### Calculated formation energy and volume per atom of crystals of three elements

I calculated the formation energy and volume per atom of 8 crystals of three elements with PBE+D3(BJ), running VASP 6.6.1, and set out the values in the table below. The column of mean atomic masses stands apart from the others: its values follow from the composition alone.

| crystal | structure | mean atomic mass (u) | formation energy (eV/atom) | volume per atom (Å³) |
|---|---|---|---|---|
| TaBiTe4 | P2/m | 150.05 | -0.16 | 30.274 |
| Hg2IO | C2/c | 136.02 | -0.40 | 25.927 |
| Ta2Se3S | Cm | 105.15 | -0.90 | 20.730 |
| Ta2Se3S | Pm | 105.15 | -0.90 | 20.715 |
| TiWSe4 | P-3m1 | 91.27 | -0.76 | 20.419 |
| CdSn5O6 | P4mm | 66.83 | -1.23 | 17.615 |
| LuYCl6 | C2 | 59.57 | -2.41 | 29.119 |
| ZnSnO2 | Pmm2 | 54.02 | -1.17 | 16.445 |

The highest formation energy in the table belongs to TaBiTe4 and the lowest to LuYCl6. On the whole, crystals with a higher mean atomic mass also have a higher formation energy, although the rule is not without exceptions. Consider Ta2Se3S (Cm) and TiWSe4. The mean atomic mass is 105.15 u for Ta2Se3S (Cm) and 91.27 u for TiWSe4, so Ta2Se3S (Cm) has the higher mean atomic mass. Its formation energy, however, is lower: -0.90 eV/atom, as against -0.76 eV/atom.